## Band gap and lattice parameter a of crystals of space group Pmm2 that contain arsenic: calculated values

Calculations with r2SCAN+D3(BJ) in GPAW gave the band gap and lattice parameter a shown below for 10 crystals of space group Pmm2 that contain arsenic. Mean atomic mass is derived from the formula, not from the calculations.

| crystal | mean atomic mass (u) | band gap (eV) | a (Å) |
|---|---|---|---|
| GaInBiAs | 117.11 | 0.0 | 4.329 |
| AlInSbAs | 84.62 | 0.7 | 4.281 |
| AlIn3As4 | 83.89 | 0.7 | 4.217 |
| AlGaSbAs | 73.35 | 0.5 | 4.165 |
| GaTlAsP | 95.00 | 0.0 | 4.080 |
| AlInAsP | 61.92 | 1.5 | 4.054 |
| Al5GaAs6 | 54.51 | 1.8 | 4.003 |
| Al4As3P | 45.46 | 1.7 | 3.967 |
| Al5GaAs3P3 | 43.53 | 1.6 | 3.932 |
| AlBAs2 | 46.91 | 0.6 | 3.636 |

The lattice parameter a is largest for GaInBiAs, at 4.329 Å, and smallest for AlBAs2, at 3.636 Å. As a rule, the lattice parameter a is larger for the crystals whose mean atomic mass is higher.

Compare GaTlAsP and AlIn3As4. The mean atomic mass is 95.00 u for GaTlAsP and 83.89 u for AlIn3As4, and the lattice parameter a is 4.080 Å for GaTlAsP and 4.217 Å for AlIn3As4. The crystal with the higher mean atomic mass thus has the smaller lattice parameter a, against the tendency. Mean lattice parameter a: 4.220 Å for the 4 crystals that contain indium, 3.964 Å for the rest.

These calculations do not show whether all of these crystals can be made. Some exist only on paper.